The mean nearest-neighbour distance and formation energy of 18 crystals that contain platinum were calculated with r2SCAN+SOC, using the unnamed code, and are given in the table. The mean atomic mass is fixed by the formula and is not a result of the runs.

```
crystal	structure	mean nearest-neighbour distance (Å)	mean atomic mass (u)	formation energy (eV/atom)
Au3Pt	I4/mmm	2.848	196.5	0.03
HfAu7Pt	Imm2	2.805	194.7	-0.22
TaPt3	Cu3Au type	2.806	191.5	-0.55
Pt7Sb	Fm-3m	2.823	185.9	-0.07
AgPt5	P4/mmm	2.780	180.5	0.01
CuPt8	I4/mmm	2.715	180.5	-0.05
AgPtBi2	P-3m1	2.854	180.2	-0.07
CuPt7	Fm-3m	2.761	178.6	-0.07
LiPt8	I4/mmm	2.700	174.2	-0.18
AgPt	Pmmn	2.758	151.5	-0.02
Pt4SiGe	P4/mmm	2.478	146.8	-0.55
BaGa3Pt	I4mm	2.726	108.3	-0.70
PdPtSi2	Pmc2_1	2.425	89.4	-0.59
Mg2Pt	I4/mcm	2.706	81.2	-0.72
Ti2AlPt	P3m1	2.698	79.4	-0.46
Cs2PtCl6	Fm-3m	2.635	74.8	-1.53
Cs2PtCl5F	I4mm	2.532	73.0	-1.67
Cs2PtCl3F3	Fmm2	2.400	69.4	-1.94
```

Formation energy is highest for Au3Pt (0.03 eV/atom) and lowest for Cs2PtCl3F3 (-1.94 eV/atom). Crystals with a higher mean atomic mass mostly have a higher formation energy, with some exceptions.

One exception: the mean atomic mass of TaPt3 is higher than that of AgPt, 191.5 u against 151.5 u, yet its formation energy, -0.55 eV/atom, is lower than -0.02 eV/atom. Crystals that contain chlorine (3 of them) average -1.71 eV/atom in formation energy. The others average -0.28 eV/atom.